UPET 0.3.1 calculations at the PET-MAD-S 1.6 level were carried out for 10 crystals of space group R3m that contain nitrogen, and the resulting shear modulus and maximum zone-centre phonon frequency without LO shift are tabulated below.

<table>
<tr><th>crystal</th><th>shear modulus (GPa)</th><th>max. phonon at Γ, no LO shift (cm⁻¹)</th></tr>
<tr><td>AlIn4Sb3N2</td><td>21.11</td><td>522.54</td></tr>
<tr><td>TiNbN2</td><td>42.19</td><td>582.18</td></tr>
<tr><td>AlIn4N5</td><td>60.26</td><td>759.59</td></tr>
<tr><td>ZrHfN2</td><td>62.83</td><td>525.24</td></tr>
<tr><td>ZnSnN2</td><td>64.35</td><td>657.82</td></tr>
<tr><td>ZnGeN2</td><td>88.22</td><td>799.65</td></tr>
<tr><td>ZnSiN2</td><td>98.30</td><td>1014.15</td></tr>
<tr><td>YSc2AlN4</td><td>134.79</td><td>702.62</td></tr>
<tr><td>Ti3V2CN4</td><td>150.88</td><td>668.76</td></tr>
<tr><td>HfSi4GeN8</td><td>189.56</td><td>934.33</td></tr>
</table>

Crystals with a higher maximum zone-centre phonon frequency without LO shift tend to have a higher shear modulus as well. An exception is formed by ZnGeN2 and Ti3V2CN4: the maximum zone-centre phonon frequency without LO shift of ZnGeN2 (799.65 cm⁻¹) is higher than that of Ti3V2CN4 (668.76 cm⁻¹), yet its shear modulus (88.22 GPa) is lower than that of Ti3V2CN4 (150.88 GPa).

The tendency is likewise not followed by AlIn4N5 and ZnSnN2. The higher maximum zone-centre phonon frequency without LO shift is found for AlIn4N5 (759.59 cm⁻¹, compared with 657.82 cm⁻¹ for ZnSnN2), while the shear modulus of AlIn4N5, 60.26 GPa, is lower than that of ZnSnN2, 64.35 GPa. A steady fall of the shear modulus is observed down the group in the series ZnSiN2 98.30 GPa, ZnGeN2 88.22 GPa, ZnSnN2 64.35 GPa, in which only one element is changed.